### Computed shear modulus, mean nearest-neighbour distance and longitudinal speed of sound for a set of crystals of three elements

We calculated the shear modulus, mean nearest-neighbour distance and longitudinal speed of sound of 14 crystals of three elements with PET-OMAD-S, using UPET 0.3.1, and the results are collected in the following table.

<table>
<tr><th>crystal</th><th>structure</th><th>shear modulus (GPa)</th><th>mean nearest-neighbour distance (Å)</th><th>longitudinal speed of sound (km/s)</th></tr>
<tr><td>Ba4TeS3</td><td>Pm-3m</td><td>21.8</td><td>3.263</td><td>3.89</td></tr>
<tr><td>K4H3I</td><td>Pm-3m</td><td>9.5</td><td>3.167</td><td>3.87</td></tr>
<tr><td>GaAuBi2</td><td>P4/mmm</td><td>8.2</td><td>3.157</td><td>2.62</td></tr>
<tr><td>In2Pt8Bi</td><td>P4/mmm</td><td>49.5</td><td>2.806</td><td>3.73</td></tr>
<tr><td>NaAsSe2</td><td>R3m</td><td>19.5</td><td>2.777</td><td>3.85</td></tr>
<tr><td>Ge3SnSe4</td><td>C2/m</td><td>28.8</td><td>2.771</td><td>3.91</td></tr>
<tr><td>GaInSb2</td><td>Ima2</td><td>22.8</td><td>2.697</td><td>3.62</td></tr>
<tr><td>Al2HgTe4</td><td>P-42m</td><td>14.7</td><td>2.672</td><td>2.99</td></tr>
<tr><td>KNaH2</td><td>P4/mmm</td><td>13.1</td><td>2.631</td><td>4.82</td></tr>
<tr><td>W2Si3Ge</td><td>Cm</td><td>160.7</td><td>2.599</td><td>6.32</td></tr>
<tr><td>Al3Ru4Si</td><td>Im-3m</td><td>111.0</td><td>2.555</td><td>6.65</td></tr>
<tr><td>PdWSi</td><td>Cm</td><td>68.9</td><td>2.522</td><td>5.07</td></tr>
<tr><td>Al3Co2Rh</td><td>P-3m1</td><td>98.5</td><td>2.455</td><td>6.71</td></tr>
<tr><td>WMo2O9</td><td>P-3m1</td><td>117.3</td><td>1.897</td><td>8.48</td></tr>
</table>

There is a tendency for the shear modulus to increase along with the longitudinal speed of sound: crystals with a higher longitudinal speed of sound mostly have a higher shear modulus. Not all crystals follow this pattern. The longitudinal speed of sound is higher for KNaH2 (4.82 km/s) than for In2Pt8Bi (3.73 km/s), whereas the shear modulus of KNaH2 (13.1 GPa) is lower than that of In2Pt8Bi (49.5 GPa). Those 3 crystals that contain tungsten show a mean shear modulus of 115.6 GPa, whereas the others show 36.1 GPa.